## Results for crystals of space group R-3: transverse speed of sound, bulk modulus and longitudinal speed of sound

For 19 crystals of space group R-3, transverse speed of sound, bulk modulus and longitudinal speed of sound were calculated with SevenNet-0 in SevenNet and are given in the table.

| crystal | transverse speed of sound (km/s) | bulk modulus (GPa) | longitudinal speed of sound (km/s) |
|---|---|---|---|
| CsAuC2N2 | 1.156 | 12 | 2.298 |
| NaAuC2N2 | 1.430 | 23 | 2.895 |
| Ca3MgTe8 | 0.879 | 33 | 2.863 |
| CaMg3Te8 | 1.136 | 36 | 2.976 |
| La2AlBiO6 | 2.139 | 125 | 4.874 |
| MnCoO3 | 2.974 | 132 | 6.032 |
| La2YAlO6 | 2.837 | 132 | 5.704 |
| CdSnO3 | 2.404 | 133 | 5.213 |
| Na2NbSbO6 | 3.831 | 133 | 6.854 |
| Hf3Au4 | 1.077 | 153 | 3.315 |
| Ga2O3 | 3.459 | 158 | 6.536 |
| MgTiO3 | 4.452 | 159 | 8.271 |
| YAlO3 | 3.747 | 165 | 7.340 |
| TaNbAg2O6 | 2.629 | 165 | 5.529 |
| MgGeO3 | 4.194 | 169 | 7.673 |
| MgSiO3 | 5.470 | 182 | 9.455 |
| Al2O3 | 5.676 | 187 | 9.675 |
| Ta6Nb | 0.838 | 194 | 3.689 |
| Ta3RuO8 | 2.631 | 227 | 5.679 |

At the top of the range in bulk modulus stood Ta3RuO8 with 227 GPa, and at the bottom CsAuC2N2 with 12 GPa. In most pairs of crystals, the one with the higher longitudinal speed of sound also had the higher bulk modulus. Against this tendency, Na2NbSbO6 had a higher longitudinal speed of sound than Ta6Nb (6.854 km/s and 3.689 km/s) but a lower bulk modulus (133 GPa and 194 GPa). Although La2YAlO6 and Ta3RuO8 were close in longitudinal speed of sound (5.704 km/s, 5.679 km/s), their bulk modulus was not: 132 GPa for La2YAlO6, 227 GPa for Ta3RuO8.